We ran SevenNet-l3i5 calculations in SevenNet on 11 crystals that contain indium, and the table shows the resulting volume per atom, shear modulus and elastic constant C11.

| crystal | volume per atom (Å³) | shear modulus (GPa) | C11 (GPa) |
|---|---|---|---|
| ZnGaInTe4 (I-4) | 33.272 | 15.2 | 42 |
| Sr5AlIn4 (P4/mmm) | 33.094 | 11.4 | 35 |
| In6Sb3As2P (P31m) | 32.482 | 16.9 | 66 |
| GaInCdSe4 (I-4) | 28.562 | 15.5 | 42 |
| GaInP2 (P3m1) | 23.663 | 34.6 | 105 |
| Ti6InSn (Pm-3) | 18.021 | 25.8 | 184 |
| Sc3InN (Pm-3m) | 17.925 | 57.6 | 189 |
| Zr3InN4 (Pm-3m) | 12.560 | 96.7 | 423 |
| Al2GaInN4 (P3m1) | 12.197 | 82.2 | 284 |
| TiIn3N4 (Pm-3m) | 12.093 | 76.4 | 306 |
| In2CdSiO6 (R-3) | 11.820 | 65.0 | 284 |

The largest volume per atom in the table belongs to ZnGaInTe4 (33.272 Å³), and the smallest to In2CdSiO6 (11.820 Å³). There is a general tendency for the elastic constant C11 to be lower in crystals whose volume per atom is larger, with some exceptions. One exception to this is Zr3InN4, which has a larger volume per atom than In2CdSiO6 (12.560 Å³ against 11.820 Å³), yet its elastic constant C11 of 423 GPa is higher than the 284 GPa of In2CdSiO6. Averaged over the 4 crystals that contain nitrogen, the volume per atom is 13.694 Å³, compared with 25.845 Å³ for the rest.